Density and volume per atom in crystals of space group P6/mmm

For this comparison I took 7 crystals of space group P6/mmm and calculated their density and volume per atom with PBE, using VASP.

| crystal | density (g/cm³) | volume per atom (Å³) |
|---|---|---|
| Rb2Re | 6.352 | 31.12 |
| HgSe2 | 7.773 | 25.53 |
| BiAs2 | 8.228 | 24.14 |
| KNi2 | 3.786 | 22.88 |
| CaO3 | 1.706 | 21.43 |
| NaF2 | 2.597 | 13.00 |
| TaNb2N3 | 9.273 | 12.20 |

Rb2Re has the largest volume per atom here (31.12 Å³), while TaNb2N3 sits at the other end with 12.20 Å³. The volume per atom tells me little about the density here. The two do not seem to be related in any clear way. The rule I rely on here is simple. Divide the mean atomic mass, in u, by the volume per atom, in Å³, and multiply by 1.6605 to get the density in g/cm³.